The table lists change in volume per atom, distance to the site's neighbours and gap between filled and empty levels for 10 point defects in crystals that contain bromine. We compute every value with PBEsol, running the unnamed code.

| crystal | crystal structure | defect | change in volume (%) | mean distance to neighbours (Å) | gap between filled and empty levels (eV) |
|---|---|---|---|---|---|
| NaLiAu2I2Br4 | P1 | 16.7% Se | −0.400 | 2.6210 | 0.00 |
| K4BrCl3 | R-3m | Ba-doped, +1% biaxial strain in the (0001) plane, cell of 32 atoms | 2.281 | 3.0603 | 0.00 |
| Cs2SeBr6 | Fm-3m | Sr-doped, cell of 36 atoms | −3.353 | 3.6095 | 0.00 |
| CsGeBr3 | R3m | Sb-doped, cell of 35 atoms | −0.347 | 2.8016 | 0.00 |
| Rb2IBrO6 | R3m | 16.7% N | 1.918 | 1.9048 | 0.14 |
| YCd2BiBr2O4 | Pm | 12.5% S | −1.167 | 2.5081 | 0.20 |
| AlAuAsBr | Cc | Si-doped, cell of 32 atoms | 0.095 | 2.5792 | 0.32 |
| AgBr | wurtzite | Cl-doped, cell of 48 atoms | −0.526 | 2.5601 | 0.91 |
| YBi2BrO4 | P4/mmm | I-doped, cell of 32 atoms | 1.687 | 3.6731 | 1.23 |
| K2Na3Br5 | I4/mmm | Rb-doped, cell of 50 atoms | 0.784 | 3.2547 | 3.98 |

Knowing the gap between filled and empty levels of a crystal here tells us little about its change in volume per atom.